**Calculated band gaps: crystals that contain tungsten**

The table below collects the band gaps for 9 crystals that contain tungsten, computed with r2SCAN in GPAW 26.7.0. For the structures, we used ones already relaxed with rev-vdW-DF2, a separate method from the one used here. As for the mean atomic mass, that's read straight off the formula rather than computed.

```
crystal           band gap (eV)  mean atomic mass (u)
HfWTe2S2 (P-6m2)           0.00                   114
WSeS (P-3m1)               0.99                    98
HfWTe4 (P3m1)              0.00                   145
W2Se3S (P3m1)              1.04                   106
WMoSe4 (P-6m2)             1.00                    99
W4Te7Se (Pm)               0.90                   142
W2SeS3 (Cm)                1.10                    90
WMo3Te8 (Pmm2)             0.86                   124
W4Te7Se (P3m1)             0.69                   142
```

Broadly, crystals with a higher mean atomic mass have a smaller band gap, though not every pair follows this. Not every pair fits. With 142 u, W4Te7Se (Pm) has a higher mean atomic mass than HfWTe2S2 (114 u), and still its band gap of 0.90 eV is larger than that of HfWTe2S2, 0.00 eV.